This table brings together 16 films with (0001) faces and their surface energy, mean nearest-neighbour distance and work function. The numbers come from PBE calculations run in GPAW 26.7.0.

| crystal | crystal structure | film | surface energy (J/m²) | mean nearest-neighbour distance (Å) | work function (eV) |
|---|---|---|---|---|---|
| Te(0001) | P3_221 | 9.9 Å | 0.33 | 2.807 | 4.48 |
| Li(0001) | hcp | 5.1 Å | 0.51 | 2.919 | 3.36 |
| Ag(0001) | P6_3/mmc | 4.8 Å | 0.74 | 2.912 | 4.58 |
| Nb3Te4(0001) | P6_3/m | 7.3 Å | 0.78 | 2.713 | 4.41 |
| Hf3Sb(0001) | P6_3/mmc | 5.1 Å | 1.19 | 3.003 | 4.01 |
| Cu(0001) | P6_3/mmc | 4.2 Å | 1.26 | 2.563 | 4.73 |
| NbGe2(0001) | P6_222 | 9.1 Å | 1.76 | 2.638 | 4.22 |
| Li3Al2(0001) | R-3m | 14.1 Å | 1.90 | 2.700 | 4.18 |
| Ti(0001) | hcp | 11.5 Å | 1.96 | 2.793 | 4.41 |
| WSi2(0001) | P6_222 | 6.6 Å | 1.98 | 2.535 | 4.32 |
| VSi2(0001) | P6_422 | 6.4 Å | 2.08 | 2.501 | 4.12 |
| Fe3Ni2(0001) | R-3m | 4.1 Å | 2.19 | 2.351 | 4.67 |
| Ir(0001) | hcp | 6.7 Å | 2.22 | 2.704 | 5.67 |
| Co2Ru(0001) | CdI2 type | 12.5 Å | 2.32 | 2.510 | 4.96 |
| TaSi2(0001) | P6_222 | 15.4 Å | 2.34 | 2.594 | 4.21 |
| Ru(0001) | hcp | 12.9 Å | 2.60 | 2.610 | 4.98 |

Of all the crystals in the table, Hf3Sb(0001) has the largest mean nearest-neighbour distance at 3.003 Å, while Fe3Ni2(0001) has the smallest mean nearest-neighbour distance at 2.351 Å. A higher surface energy mostly goes with a smaller mean nearest-neighbour distance in this table, although the trend is not strict. Ir(0001) goes against this: its surface energy is higher than that of Cu(0001) (2.22 J/m² against 1.26 J/m²), yet its mean nearest-neighbour distance is larger (2.704 Å against 2.563 Å).